Results for crystals of space group I4/mcm: maximum atomic spin moment and volume per atom

The table below lists the maximum atomic spin moment and volume per atom of 9 crystals of space group I4/mcm, calculated with PBE in VASP 6.6.1.

```
crystal	max. spin moment of an atom (μB)	volume per atom (Å³)
Hf5MnBi2	0.00	22.04
Ca5ZnNi2	0.00	26.48
Hf4CoSb2	0.00	21.69
ZnNiSn4	0.00	22.03
TiV4CuBi2	1.13	17.01
Fe5Si2B	1.91	10.41
Fe4AuPC2	2.17	10.76
Mn4CoSiB2	2.19	10.06
MnNi4SiB2	2.21	9.76
```

As a tendency, a larger volume per atom went with a smaller maximum atomic spin moment in this table. Fe4AuPC2 and Fe5Si2B went against the tendency. The volume per atom was larger for Fe4AuPC2 (10.76 Å³) than for Fe5Si2B (10.41 Å³), while the maximum atomic spin moment of Fe4AuPC2 (2.17 μB) was larger than that of Fe5Si2B (1.91 μB).

The 3 crystals that contain boron had a mean volume per atom of 10.08 Å³, the others one of 20.00 Å³. Of the crystals in the table, Ca5ZnNi2 had the largest volume per atom (26.48 Å³) and MnNi4SiB2 the smallest volume per atom (9.76 Å³).